**Comparing density of states near the Fermi level and mean nearest-neighbour distance across crystals that contain barium**

This table lists the density of states near the Fermi level and mean nearest-neighbour distance of 14 crystals that contain barium. The values were calculated with PBEsol in GPAW 26.7.0.

```
crystal,DOS within 0.2 eV of the Fermi level (states/eV per atom),mean nearest-neighbour distance (Å)
Ba3P (P6_3/mcm),1.20,3.10
Ba2CdHgO4 (P4/mmm),0.17,2.23
BaTiS3 (P6_3/mmc),0.26,2.60
BaZnGaPt (R3m),0.51,2.74
BaSrRu2O6 (P4/mmm),0.52,2.13
Ba2Sn3 (Immm),0.57,3.24
BaAlCuH6 (F-43m),0.08,1.93
BaHfGe2Cl (Cc),0.41,2.69
BaNbO3 (cubic perovskite),0.24,2.21
BaGe2 (I4_1/amd),0.37,2.77
BaNbMnBi2 (I-4m2),0.55,2.96
Ba2CuI2Cl4 (I4/mmm),0.24,2.64
BaSrAlGa3 (P3m1),0.56,2.86
Ba2ZrRuO6 (Fm-3m),0.26,2.18
```

Among these crystals, the mean nearest-neighbour distance is largest for Ba2Sn3, with 3.24 Å. It is smallest for BaAlCuH6, with 1.93 Å. Most crystals with a larger mean nearest-neighbour distance also show a higher density of states near the Fermi level. This does not have to hold for every pair. Comparing Ba2CuI2Cl4 and BaSrRu2O6 shows an exception. The mean nearest-neighbour distance is larger for Ba2CuI2Cl4 (2.64 Å) than for BaSrRu2O6 (2.13 Å). The density of states near the Fermi level, however, is lower for Ba2CuI2Cl4 (0.24 states/eV per atom) than for BaSrRu2O6 (0.52 states/eV per atom).